Table of band gaps for crystals of space group Pnma

The table lists the band gaps of 7 crystals of space group Pnma, calculated with vdW-DF-C09 in SIESTA 5.4.2. The structures had been relaxed with PBEsol before these calculations. Mean atomic masses follow directly from the formulas and are not calculation results.

| crystal | band gap (eV) | mean atomic mass (u) |
|---|---|---|
| Rh2P | 0.00 | 78.9 |
| K2S | 2.39 | 36.8 |
| Li2S | 3.85 | 15.3 |
| WP | 0.00 | 107.4 |
| Rb2S | 2.06 | 67.7 |
| Na2S | 2.23 | 26.0 |
| Cs2S | 2.22 | 99.3 |

In most cases, the higher the mean atomic mass, the smaller the band gap. Exceptions exist. One is K2S, whose mean atomic mass of 36.8 u is higher than the 26.0 u of Na2S, while its band gap of 2.39 eV is larger than the 2.23 eV of Na2S. Down the group, the band gap does not change in one direction: Li2S 3.85 eV, Na2S 2.23 eV, K2S 2.39 eV, Rb2S 2.06 eV, Cs2S 2.22 eV.